**A table of electron affinity, ionisation energy and minimum direct gap for films that contain tellurium**

This table collects calculated electron affinity, ionisation energy and minimum direct gap for 19 films that contain tellurium, obtained with r2SCAN+rVV10 in VASP. The calculations used crystal structures that had been relaxed beforehand with PBEsol.

| crystal | crystal structure | film | electron affinity (eV) | ionisation energy (eV) | minimum direct gap (eV) |
|---|---|---|---|---|---|
| Hg2TeSe(110) | Pmc2_1 | 11.6 Å | 4.68 | 5.253 | 0.572 |
| BeTe(110) | – | 12 Å, Te at the surface | 3.48 | 5.480 | 2.518 |
| LiSbTe2(11-20) | P-3m1 | 8.5 Å | 4.13 | 4.828 | 0.746 |
| HgTe(11-20) | wurtzite | 11.5 Å | 4.29 | 5.148 | 0.862 |
| SnPbTe2(110) | – | 10 Å, Sn at the surface | 3.77 | 4.060 | 0.292 |
| Ge3TeSeS(010) | Cm | 5.9 Å | 4.22 | 4.872 | 0.774 |
| GeSnTeSe(11-20) | R3m | 4.2 Å | 3.88 | 4.831 | 1.045 |
| SnPbTeS(11-20) | R3m | 6.5 Å | 4.01 | 4.455 | 0.553 |
| Pb4TeSe2S(100) | I4/mmm | 9.2 Å | 3.70 | 4.258 | 0.561 |
| BaPbTe2(110) | – | 10 Å, Pb at the surface | 4.52 | 5.516 | 1.081 |
| In2TeS(100) | Pmn2_1 | 4.2 Å | 4.29 | 5.513 | 1.428 |
| MgHg4Te5(100) | I-4m2 | 4.6 Å | 3.73 | 5.328 | 1.594 |
| Sb4Te3Se3(110) | P-1 | 14.0 Å | 4.50 | 4.987 | 0.505 |
| YAgTe2(100) | P-42_1m | 17.3 Å | 4.60 | 5.521 | 0.921 |
| BaTe3(100) | P-42_1m | 15.8 Å | 4.09 | 5.178 | 1.156 |
| PbTe(110) | rock salt | 9.1 Å | 3.82 | 4.879 | 1.150 |
| Pb5Te4Se(11-20) | R-3m | 9.0 Å | 3.83 | 4.908 | 1.199 |
| GeSnTeS(11-20) | R3m | 8.3 Å | 4.02 | 4.826 | 0.896 |
| GeTe(100) | – | 12 Å, Ge at the surface | 3.85 | 4.226 | 0.419 |

The highest ionisation energy belongs to YAgTe2(100), at 5.521 eV, while SnPbTe2(110) has the lowest, at 4.060 eV. Crystals with a higher ionisation energy mostly have a larger minimum direct gap as well. The tendency does not hold for Hg2TeSe(110) and GeSnTeSe(11-20). Although the ionisation energy of Hg2TeSe(110) is higher (5.253 eV against 4.831 eV), its minimum direct gap is smaller (0.572 eV against 1.045 eV). The comparison of Sb4Te3Se3(110) and GeSnTeS(11-20) gives one more exception. For Sb4Te3Se3(110), the ionisation energy is 4.987 eV and the minimum direct gap is 0.505 eV, while for GeSnTeS(11-20) they are 4.826 eV and 0.896 eV, so here the higher ionisation energy comes with a minimum direct gap that is smaller.